## On the mean nearest-neighbour distance and elastic constant C44 of crystals that contain oxygen

The following table lists 8 crystals that contain oxygen together with their mean nearest-neighbour distance and elastic constant C44, values that were obtained from MACE-MPA-0 calculations carried out in MACE 0.3.16.

| crystal | mean nearest-neighbour distance (Å) | C44 (GPa) |
|---|---|---|
| La2YScO6 (P-3m1) | 2.3143 | 34.76 |
| CuSnO2 (I4mm) | 2.1155 | 24.27 |
| LiLaTi2O6 (P4/mmm) | 2.0939 | 72.86 |
| ScPb2AsO6 (Fm-3m) | 2.0905 | 68.05 |
| Sr2TiGeO6 (Fm-3m) | 2.0904 | 123.20 |
| SrCaSb4O12 (P-31m) | 2.0728 | 38.07 |
| Al8C4S3O (R3m) | 1.9933 | 34.61 |
| Cu2O (Pn-3m) | 1.8584 | 6.96 |

The highest elastic constant C44 in the table is found for Sr2TiGeO6, namely 123.20 GPa, and the lowest for Cu2O, namely 6.96 GPa. For the crystals considered here, knowing the mean nearest-neighbour distance says little about the elastic constant C44, as no consistent relation between them can be seen. A close match in mean nearest-neighbour distance does not guarantee a similar elastic constant C44: ScPb2AsO6 and Sr2TiGeO6, with 2.0905 Å and 2.0904 Å, have an elastic constant C44 of 68.05 GPa and 123.20 GPa respectively.